Below are 15 crystals of space group P3m1 with their linear thermal expansion coefficient at 300 K, bulk modulus, Debye temperature and Grüneisen parameter. All values are calculated: PET-OMAD-S, run in UPET. Some of these crystals exist only on paper. Whether all of them can be made is not something these calculations show.

| crystal | linear thermal expansion at 300 K (×10⁻⁶/K) | bulk modulus (GPa) | elastic Debye temperature (K) | Grüneisen parameter at 300 K |
|---|---|---|---|---|
| Al2GaN3 | 3.41 | 190.10 | 759.32 | 0.78 |
| TiSiC2 | 2.40 | 179.62 | 690.99 | 0.55 |
| Al3PN2 | 4.57 | 135.41 | 683.78 | 0.82 |
| CaAlSiH | 17.68 | 55.18 | 516.16 | 1.41 |
| InAlN2 | 3.12 | 159.30 | 510.37 | 0.65 |
| Si7Ge | 2.64 | 82.90 | 508.39 | 0.40 |
| Si3Ge | 1.80 | 82.09 | 469.20 | 0.26 |
| GaAlP2 | 4.17 | 79.56 | 439.90 | 0.57 |
| SrAlSiH | 15.64 | 52.12 | 439.22 | 1.33 |
| SrGaSiH | 18.08 | 52.15 | 376.02 | 1.51 |
| BaAlSiH | 13.21 | 49.06 | 367.50 | 1.21 |
| GaAlAs2 | 2.57 | 67.83 | 329.40 | 0.31 |
| Al2SbAs | 3.95 | 56.98 | 303.20 | 0.47 |
| Mg2HgS3 | 2.59 | 56.76 | 232.54 | 0.27 |
| MgCdSeS | 3.90 | 53.09 | 214.23 | 0.41 |

The bulk modulus and the Debye temperature tend to rise together in this table. Compare GaAlP2 and CaAlSiH. The bulk modulus of GaAlP2 is higher (79.56 GPa against 55.18 GPa), but its Debye temperature, 439.90 K, is lower than that of CaAlSiH, 516.16 K.

The Debye temperature ranges from 214.23 K for MgCdSeS to 759.32 K for Al2GaN3. I split the table: 3 crystals contain nitrogen, with a mean Debye temperature of 651.16 K. The rest have a mean of 407.23 K. In the series CaAlSiH 516.16 K, SrAlSiH 439.22 K, BaAlSiH 367.50 K, one element steps down its group, and the Debye temperature falls at each step.